# Calculated volume per atom and density for crystals of space group C2/m

The numbers below are calculated, not measured. They give volume per atom and density for 17 crystals of space group C2/m, from SevenNet-0 runs in SevenNet 0.13.0. The mean atomic mass follows from the formula alone. The calculations don't give it.

```
crystal	mean atomic mass (u)	volume per atom (Å³)	density (g/cm³)
Sc5In2N7	39.5	11.9	5.527
Hf2Te2SeS	120.5	28.0	7.136
Ni2Pt3Ru	133.9	13.8	16.091
BaHgPb	181.7	34.9	8.650
MnBiS2Cl	72.7	22.9	5.281
SrCa4O5	32.8	14.8	3.668
Ti5S8	38.1	18.2	3.474
Hf5C5O2	82.0	12.1	11.244
AlInSe3	75.7	25.0	5.025
Ti5WC6	41.3	10.2	6.730
Mg5Cu2O7	25.8	9.6	4.462
Ca2LaRuO6	41.6	14.2	4.861
YGaN2	46.7	12.4	6.268
Zr2HfN3	67.2	12.1	9.216
Cs4NiPdSb4	118.4	38.0	5.173
HfTi6N7	40.3	9.9	6.726
CdAuP3	80.5	20.5	6.529
```

The highest density in the table belongs to Ni2Pt3Ru (16.091 g/cm³). The lowest belongs to Ti5S8 (3.474 g/cm³). Crystals with a higher mean atomic mass mostly have a higher density as well. It's a tendency, not a rule.

Compare AlInSe3 with HfTi6N7. AlInSe3 has a higher mean atomic mass (75.7 u against 40.3 u). Its density, though, is lower: 5.025 g/cm³ against 6.726 g/cm³. The atoms of AlInSe3 are heavier, but AlInSe3 is still less dense than HfTi6N7. Each atom takes more room, 25.0 Å³ against 9.9 Å³. That explains it. Cs4NiPdSb4 does not follow the tendency either, compared with Ti5WC6. Its mean atomic mass is higher, at 118.4 u against 41.3 u. Its density is lower, though, at 5.173 g/cm³ against 6.730 g/cm³. Cs4NiPdSb4 comes out less dense than Ti5WC6. Its atoms are heavier, but its volume per atom is larger: 38.0 Å³ against 10.2 Å³. That is the whole reason.